We consider 8 crystals of space group R-3m. Their minimum optical phonon frequencies were calculated at the SevenNet-0 level with SevenNet and are listed in the table. The mean atomic mass needs no calculation, since it follows from the chemical formula alone.

| crystal | min. optical phonon at Γ (cm⁻¹) | mean atomic mass (u) |
|---|---|---|
| Au2IO3 | −127 | 94.81 |
| ZnHgS2 | −90 | 82.52 |
| CaReF6 | −71 | 42.53 |
| CaLi4CdSn2 | −32 | 52.21 |
| CaPbS2 | 60 | 77.85 |
| SiGe | 94 | 50.36 |
| LiAlO2 | 227 | 16.48 |
| AlNi | 229 | 42.84 |

The values of the minimum optical phonon frequency span a range between Au2IO3, at −127 cm⁻¹, and AlNi, at 229 cm⁻¹. Crystals with a higher mean atomic mass tend to have a lower minimum optical phonon frequency, although the trend is not strict. CaPbS2 runs against this trend. Its mean atomic mass is higher than that of CaReF6 (77.85 u against 42.53 u), yet its minimum optical phonon frequency is higher (60 cm⁻¹ against −71 cm⁻¹). The mean atomic mass hardly distinguishes CaReF6 from AlNi, with 42.53 u and 42.84 u. Their minimum optical phonon frequencies, however, are −71 cm⁻¹ and 229 cm⁻¹. Negative entries in the table of phonon frequencies correspond to imaginary frequencies. Their presence shows that the structure, as given, is not stable.